Consider the following 9 crystals of two elements. Their effective electron mass and minimum direct gap were calculated using PySCF at the LDA level, and the results are given in the table. It should be borne in mind that the atomic positions and cell shapes come from a prior relaxation with PBE+D3(BJ). The mean atomic mass is simply worked out from the formula, and so stands apart from the calculated values.

| crystal | electron mass (mₑ) | minimum direct gap (eV) | mean atomic mass (u) |
|---|---|---|---|
| Sb2Te3 (Pnma) | 0.20 | 0.362 | 125 |
| HfS3 (P2_1/m) | 0.56 | 1.043 | 69 |
| Bi2S3 (Pnma) | 0.48 | 1.130 | 103 |
| MoSe2 (P6_3/mmc) | 0.52 | 1.482 | 85 |
| AuI (P4_2/ncm) | 0.50 | 1.508 | 162 |
| WSe2 (P6_3/mmc) | 0.43 | 1.578 | 114 |
| MoS2 (P6_3/mmc) | 0.57 | 1.741 | 53 |
| MoS2 (R3m) | 0.60 | 1.792 | 53 |
| CdI2 (P6_3mc) | 0.42 | 2.176 | 122 |

As a general tendency, where the effective electron mass is larger, the mean atomic mass is lower. This does not hold for every pair. Although the effective electron mass of AuI (0.50 mₑ) is larger than that of WSe2 (0.43 mₑ), the mean atomic mass of AuI is higher: 162 u against 114 u.